Computed minimum optical phonon frequency, bulk modulus, Young's modulus and transverse speed of sound of selected crystals of space group Cm

For 14 crystals of space group Cm, the minimum optical phonon frequency, bulk modulus, Young's modulus and transverse speed of sound given here were calculated with PET-OMat-S, using UPET 0.3.1.

```
crystal        min. optical phonon at Γ (cm⁻¹)  bulk modulus (GPa)  Young's modulus (GPa)  transverse speed of sound (km/s)
SiGe4Sn5                                 40.65               45.25                  71.06                               2.4
ScAl2GaN4                               171.54              166.64                 207.38                               4.5
Al3GaIn4N8                               75.98              144.85                 197.47                               3.7
Al5GaSb3P3                               36.86               58.09                  79.78                               2.9
Nb3CrC2                                 153.11              208.08                 231.51                               3.4
TaMo3CN                                 117.78              253.53                 217.23                               2.7
Al2In3SbAs4                              48.46               51.60                  71.32                               2.4
Al2Ga2SbAs3                              53.94               58.24                  89.97                               2.8
ZrHf2Ti2N5                              124.75              255.36                 346.40                               3.8
Ni7RuSi8                                 51.13              168.99                 183.88                               3.4
Ba4Y2ScGaSe10                            32.89               30.41                  41.74                               1.8
Si9Sn                                    77.79               78.51                 128.08                               4.3
GaIn2SbAs2                               46.25               46.45                  64.53                               2.2
Hf4Te3S5                                 47.69               38.12                  59.00                               1.9
```

The minimum optical phonon frequency and the Young's modulus tend to increase together: where the minimum optical phonon frequency is higher, the Young's modulus is mostly higher too. An exception is Hf4Te3S5 compared with Al5GaSb3P3: its minimum optical phonon frequency is higher, 47.69 cm⁻¹ against 36.86 cm⁻¹, yet its Young's modulus, 59.00 GPa, is lower than the 79.78 GPa of Al5GaSb3P3. The same departure is seen for ScAl2GaN4 relative to ZrHf2Ti2N5: with 171.54 cm⁻¹ against 124.75 cm⁻¹, ScAl2GaN4 has the higher minimum optical phonon frequency, and yet its Young's modulus (207.38 GPa) is lower than that of ZrHf2Ti2N5 (346.40 GPa).